**Crystals of space group I4mm: mean nearest-neighbour distance, density and maximum atomic spin moment**

Listed here are 6 crystals of space group I4mm together with their mean nearest-neighbour distance, density and maximum atomic spin moment, each obtained from a rev-vdW-DF2 calculation in VASP.

```
crystal	mean nearest-neighbour distance (Å)	density (g/cm³)	max. spin moment of an atom (μB)
CuPb3O4	2.0995	8.1	0.406
TiMnPbO4	2.0047	7.0	2.976
MnAsO3	1.8932	5.0	3.933
MgCu3O4	1.9487	4.8	0.458
CuSn3O4	2.0606	5.8	0.221
ZnCuSn6O8	2.1412	5.8	0.173
```

The maximum atomic spin moment and the mean nearest-neighbour distance largely move against each other, and a smaller mean nearest-neighbour distance is found mostly among the crystals whose maximum atomic spin moment is larger. Not every pair follows it, however. For CuPb3O4 the maximum atomic spin moment is 0.406 μB and for CuSn3O4 it is 0.221 μB, so CuPb3O4 has the larger maximum atomic spin moment, but its mean nearest-neighbour distance of 2.0995 Å is larger than the 2.0606 Å found for CuSn3O4.